Fermi velocity and density of states near the Fermi level for a set of crystals that contain carbon

Listed below are the Fermi velocity and density of states near the Fermi level of 14 crystals that contain carbon, as calculated with PBEsol in FLEUR MaX-R8.1. Before these calculations, the crystal structures had been relaxed with r2SCAN. The mean atomic mass is not a result of the calculations. It follows directly from the chemical formula.

| crystal | mean Fermi velocity (×10⁵ m/s) | DOS within 0.2 eV of the Fermi level (states/eV per atom) | mean atomic mass (u) |
|---|---|---|---|
| TiMoSiC (R3m) | 3.4 | 0.773 | 46 |
| TaWC2 (P3m1) | 3.7 | 0.610 | 97 |
| VC (rock salt) | 4.7 | 0.561 | 31 |
| ZrWC (P3m1) | 2.1 | 0.549 | 96 |
| TiVCN (P4/mmm) | 4.8 | 0.523 | 31 |
| HfTiSiC (R3m) | 4.7 | 0.406 | 67 |
| Mo2BC (R-3m) | 4.0 | 0.376 | 54 |
| Ta2GaC (R3m) | 5.4 | 0.349 | 111 |
| TiTaCN (P4/mmm) | 7.9 | 0.347 | 64 |
| TaNbC2 (P4/mmm) | 8.5 | 0.338 | 74 |
| TiNbC2 (P4/mmm) | 6.3 | 0.327 | 41 |
| InBC (P-6m2) | 7.1 | 0.263 | 46 |
| ZrC (rock salt) | 5.6 | 0.155 | 52 |
| ZrHfC2 (R-3m) | 5.8 | 0.151 | 73 |

On the whole, density of states near the Fermi level and Fermi velocity move in opposite directions: where the density of states near the Fermi level is higher, the Fermi velocity tends to be lower. Against this tendency, TiTaCN has a higher density of states near the Fermi level than ZrC (0.347 states/eV per atom against 0.155 states/eV per atom) but a higher Fermi velocity (7.9 ×10⁵ m/s against 5.6 ×10⁵ m/s).